## Table of band gap, effective electron mass and effective hole mass for crystals that contain phosphorus

So far I have finished 6 crystals that contain phosphorus. The table shows their band gap, effective electron mass and effective hole mass, all calculated with PBEsol in Elk. The crystal structures used here had already been relaxed with HSE06 before I ran these calculations.

| crystal | structure | band gap (eV) | electron mass (mₑ) | hole mass (mₑ) |
|---|---|---|---|---|
| Cu3P | ReO3 type | 0.6 | 0.29 | 0.71 |
| Na3P | ReO3 type | 0.3 | 0.17 | 1.40 |
| GaBAsP | R3m | 0.6 | 0.31 | 0.22 |
| BP | zinc blende | 1.1 | 0.31 | 0.28 |
| B2AsP | P-4m2 | 0.9 | 0.34 | 0.25 |
| Ag3P | ReO3 type | 1.3 | 0.30 | 0.63 |

- I find the largest effective hole mass for Na3P, at 1.40 mₑ, and the smallest effective hole mass for GaBAsP, at 0.22 mₑ.
- On the whole, a smaller effective electron mass is mostly found in the crystals whose effective hole mass is larger.
- The trend fails for B2AsP and GaBAsP. B2AsP leads in effective hole mass, 0.25 mₑ to 0.22 mₑ, and yet its effective electron mass of 0.34 mₑ is larger than the 0.31 mₑ of GaBAsP.
- Averaged over the 3 crystals that contain boron, the effective hole mass is 0.25 mₑ. For the rest it is 0.91 mₑ.